**Crystals that contain hafnium compared by minimum direct gap and mean nearest-neighbour distance**

The table lists minimum direct gap and mean nearest-neighbour distance for 15 crystals that contain hafnium. All values were calculated with PBE in the unnamed code.

```json
[
  {"crystal": "Cs2HfCl6", "structure": "Fm-3m", "minimum direct gap (eV)": 4.25, "mean nearest-neighbour distance (Å)": 2.77},
  {"crystal": "HfSnS4", "structure": "Imma", "minimum direct gap (eV)": 0.33, "mean nearest-neighbour distance (Å)": 2.57},
  {"crystal": "SrHfSnPbO6", "structure": "Pmmm", "minimum direct gap (eV)": 3.32, "mean nearest-neighbour distance (Å)": 2.23},
  {"crystal": "Zr2HfO6", "structure": "Immm", "minimum direct gap (eV)": 3.58, "mean nearest-neighbour distance (Å)": 2.21},
  {"crystal": "ZrHfO4", "structure": "R-3m", "minimum direct gap (eV)": 3.62, "mean nearest-neighbour distance (Å)": 2.21},
  {"crystal": "SrHfO3", "structure": "I4/mcm", "minimum direct gap (eV)": 4.15, "mean nearest-neighbour distance (Å)": 2.20},
  {"crystal": "BaSrHfTiO6", "structure": "Pmm2", "minimum direct gap (eV)": 2.60, "mean nearest-neighbour distance (Å)": 2.12},
  {"crystal": "HfSn3O8", "structure": "Immm", "minimum direct gap (eV)": 1.49, "mean nearest-neighbour distance (Å)": 2.09},
  {"crystal": "ZrHfO4", "structure": "C2/m", "minimum direct gap (eV)": 4.33, "mean nearest-neighbour distance (Å)": 2.08},
  {"crystal": "HfO2", "structure": "Pca2_1", "minimum direct gap (eV)": 4.59, "mean nearest-neighbour distance (Å)": 2.07},
  {"crystal": "ZrHf2SnO8", "structure": "I-42m", "minimum direct gap (eV)": 3.74, "mean nearest-neighbour distance (Å)": 2.05},
  {"crystal": "Hf3TiO8", "structure": "I-42m", "minimum direct gap (eV)": 3.54, "mean nearest-neighbour distance (Å)": 1.98},
  {"crystal": "HfTi3O8", "structure": "Immm", "minimum direct gap (eV)": 2.14, "mean nearest-neighbour distance (Å)": 1.97},
  {"crystal": "HfSi4C5", "structure": "P3m1", "minimum direct gap (eV)": 1.09, "mean nearest-neighbour distance (Å)": 1.92},
  {"crystal": "HfTiO4", "structure": "P-3m1", "minimum direct gap (eV)": 3.49, "mean nearest-neighbour distance (Å)": 1.87}
]
```

Mean nearest-neighbour distance spans from 1.87 Å for HfTiO4 to 2.77 Å for Cs2HfCl6. So Cs2HfCl6 has the largest mean nearest-neighbour distance and HfTiO4 the smallest mean nearest-neighbour distance. Minimum direct gap and mean nearest-neighbour distance do not follow each other in any clear way in this set. A similar minimum direct gap does not mean a similar mean nearest-neighbour distance. Cs2HfCl6 and ZrHfO4 (C2/m) show this: 4.25 eV and 4.33 eV, but 2.77 Å and 2.08 Å.